## Maximum gap near the Fermi level and change in volume per atom of point defects in crystals that contain sulfur

The numbers below are calculated, not measured. They give maximum gap near the Fermi level and change in volume per atom for 14 point defects in crystals that contain sulfur, from r2SCAN+D3(BJ)-ATM runs in the unnamed plane-wave code.

| crystal | crystal structure | defect | max. gap near the Fermi level (eV) | change in volume (%) |
|---|---|---|---|---|
| Mg2AlAgS4 | I-42m | Na-doped, cell of 40 atoms | 2.88 | 1.01 |
| Cu2ZnSnS4 | I-4 | Ag-doped, cell of 32 atoms | 0.40 | -0.72 |
| Al4Se3S | P3m1 | Cd-doped, cell of 32 atoms | 1.21 | 0.56 |
| Cd3SeS2 | Cm | Te-doped, cell of 36 atoms | 1.28 | 1.14 |
| As2S3 | P2_1/c | 2.78% Br | 1.37 | -0.28 |
| W2SeS3 | P3m1 | As-doped, cell of 24 atoms | 0.92 | -0.09 |
| HfS3 | P2_1/m | Nb-doped, cell of 48 atoms | 1.12 | -0.66 |
| Zr3Se4S2 | R3 | Br-doped, cell of 36 atoms | 0.89 | 0.45 |
| GaS | R-3m | Te-doped, cell of 52 atoms | 2.03 | 2.00 |
| AlAgS2 | P3m1 | Sc-doped, cell of 36 atoms | 2.27 | 1.48 |
| HfS2 | CdI2 type | 5.56% Cl | 1.54 | -0.20 |
| ZnCu2SiS4 | Pmn2_1 | Se-doped, cell of 32 atoms | 1.77 | 1.04 |
| MoSeS | R3m | As-doped, −3% biaxial strain in the (0001) plane, cell of 36 atoms | 1.07 | -0.68 |
| InS | Pnnm | Ge-doped, cell of 32 atoms | 0.80 | -1.31 |

- Of all these crystals, Na-doped Mg2AlAgS4 has the largest maximum gap near the Fermi level and Ag-doped Cu2ZnSnS4 the smallest. The values are 2.88 eV and 0.40 eV.
- Change in volume per atom and maximum gap near the Fermi level tend to go together. Where the change in volume per atom is larger, the maximum gap near the Fermi level is usually larger too.
- Cd-doped Al4Se3S and HfS2 with 5.56% Cl go against this. Cd-doped Al4Se3S has the larger change in volume per atom of the two (0.56 % against -0.20 %), but its maximum gap near the Fermi level is smaller: 1.21 eV against 1.54 eV.
- The 3 crystals that contain aluminium have a mean maximum gap near the Fermi level of 2.12 eV. The others average 1.20 eV.